The table lists 12 films with (11-20) faces that contain ruthenium. For each one it gives the surface energy and mean nearest-neighbour distance. All values were calculated with MACE-MPA-0 in MACE.

| crystal | crystal structure | film | surface energy (J/m²) | mean nearest-neighbour distance (Å) |
|---|---|---|---|---|
| BaRu2O6(11-20) | P-31m | 7.9 Å | 0.6 | 1.9576 |
| RuBiO3(11-20) | R3c | 5.8 Å | 0.8 | 2.0220 |
| PdRuSi4(11-20) | R-3m | 8.1 Å | 1.1 | 2.4406 |
| Al4CuRu(11-20) | R-3m | 4.1 Å | 1.2 | 2.4808 |
| NiRuSi4(11-20) | R-3m | 3.9 Å | 1.3 | 2.3401 |
| ZrRuN2(11-20) | R-3m | 8.2 Å | 1.5 | 2.0970 |
| TaRu(11-20) | R-3m | 8.7 Å | 2.3 | 2.6312 |
| CoNiRu(11-20) | P3m1 | 6.4 Å | 2.4 | 2.4415 |
| NiRu(11-20) | R-3m | 6.6 Å | 2.5 | 2.5244 |
| NiRu2(11-20) | P-3m1 | 6.6 Å | 2.5 | 2.5189 |
| RhRu(11-20) | R-3m | 8.1 Å | 2.7 | 2.6263 |
| IrRu(11-20) | WC type | 9.5 Å | 3.1 | 2.6370 |

At the top for surface energy stands IrRu(11-20), with 3.1 J/m². At the bottom stands BaRu2O6(11-20), with 0.6 J/m². There is a clear trend. A larger mean nearest-neighbour distance tends to come with a higher surface energy. A few crystals may break it.

Not every crystal fits. TaRu(11-20) has a larger mean nearest-neighbour distance than NiRu2(11-20), 2.6312 Å against 2.5189 Å. Yet its surface energy is lower, 2.3 J/m² against 2.5 J/m². Similar mean nearest-neighbour distance does not mean similar surface energy. PdRuSi4(11-20) and CoNiRu(11-20) show this, with a mean nearest-neighbour distance of 2.4406 Å and 2.4415 Å but a surface energy of 1.1 J/m² and 2.4 J/m².